## Table of mean nearest-neighbour distances, crystals that contain silicon

This table covers 6 crystals that contain silicon. The columns give mean nearest-neighbour distances, calculated with PET-OMat-S in UPET. The mean atomic mass is not a calculated result. It follows from the formula.

```
crystal            mean nearest-neighbour distance (Å)  mean atomic mass (u)
Zr2SiGeO8 (P-4m2)                                 1.74                 34.26
SiC (I-4m2)                                       1.83                 20.05
Si2PbC3 (P3m1)                                    1.94                 49.90
YPt2Si2 (I4/mmm)                                  2.55                107.05
SiGe6Sn5 (P31m)                                   2.58                 88.12
SiSn3Pb2 (Cm)                                     2.75                133.10
```

SiSn3Pb2 has the largest mean nearest-neighbour distance in the table, 2.75 Å. The smallest mean nearest-neighbour distance belongs to Zr2SiGeO8, with 1.74 Å. Sorted by mean atomic mass, the crystals show a mostly rising mean nearest-neighbour distance. A crystal with a higher mean atomic mass usually has a larger mean nearest-neighbour distance. Compare Zr2SiGeO8 and SiC. For Zr2SiGeO8, the mean atomic mass is 34.26 u, for SiC it is 20.05 u. So the mean atomic mass of Zr2SiGeO8 is higher. But the mean nearest-neighbour distance of Zr2SiGeO8, 1.74 Å, is smaller than that of SiC, 1.83 Å.